The values in the table are the mean nearest-neighbour distance and surface energy of 7 films that contain tin, each calculated with PET-MAD-S 1.6 in UPET 0.3.1.

\begin{tabular}{lrrrr}
\hline
crystal & crystal structure & film & mean nearest-neighbour distance (Å) & surface energy (J/m²) \\
\hline
Ni3Sn(0001) & P6\_3/mmc & 6.4 Å & 2.527 & 1.63 \\
CaSn(100) & Cmcm & 9.6 Å & 3.043 & 0.97 \\
La2Au2SnAs(11-20) & P-6m2 & 9.4 Å & 2.807 & 0.94 \\
CuAg2Sn(100) & Pmn2\_1 & 6.9 Å & 2.757 & 0.79 \\
SnO2(0001) & P3\_121 & 10.4 Å & 1.938 & 0.65 \\
Li2Sn5(100) & P4/mbm & 5.1 Å & 2.896 & 0.42 \\
Ge2Sn3(100) & P4/mbm & 4.0 Å & 2.946 & 0.33 \\
\hline
\end{tabular}

The surface energy ranged from 0.33 J/m² for Ge2Sn3(100) to 1.63 J/m² for Ni3Sn(0001). In this table, the surface energy and the mean nearest-neighbour distance showed no clear relation to each other.